## Crystals of space group Pmm2: mean nearest-neighbour distance and density

We calculated the mean nearest-neighbour distance and density for 9 crystals of space group Pmm2 using PET-OMat-S+D3(BJ) in UPET 0.3.1, and the results are gathered in the table. Keep in mind that the mean atomic mass is simply worked out from the formula and is not an output of the calculations.

| crystal | mean nearest-neighbour distance (Å) | density (g/cm³) | mean atomic mass (u) |
|---|---|---|---|
| BaCaHf2O6 | 2.1609 | 7.39 | 63.04 |
| YScAlInN4 | 2.2187 | 5.81 | 41.46 |
| GaIn3SbAs3 | 2.6181 | 5.51 | 95.09 |
| YScAl2N4 | 2.0940 | 4.76 | 30.48 |
| Ba3ZrTi2O9 | 2.1292 | 5.97 | 49.53 |
| SrCaAsI | 2.9202 | 3.15 | 82.38 |
| Ta2NbVO10 | 1.8973 | 6.41 | 47.55 |
| Zr3HfO8 | 2.0704 | 7.14 | 48.35 |
| AlGaAsP | 2.3907 | 3.92 | 50.65 |

At 7.39 g/cm³, BaCaHf2O6 tops the table in density, while SrCaAsI sits at the bottom with 3.15 g/cm³. As a rough rule in this set, the higher the density, the smaller the mean nearest-neighbour distance, with some pairs breaking the pattern. A case that breaks the pattern is BaCaHf2O6. Its density of 7.39 g/cm³ is higher than the 4.76 g/cm³ of YScAl2N4, and yet its mean nearest-neighbour distance, at 2.1609 Å, is larger than the 2.0940 Å of YScAl2N4. Averaged over the 4 crystals that contain oxygen, the density is 6.73 g/cm³, compared with 4.63 g/cm³ for the rest.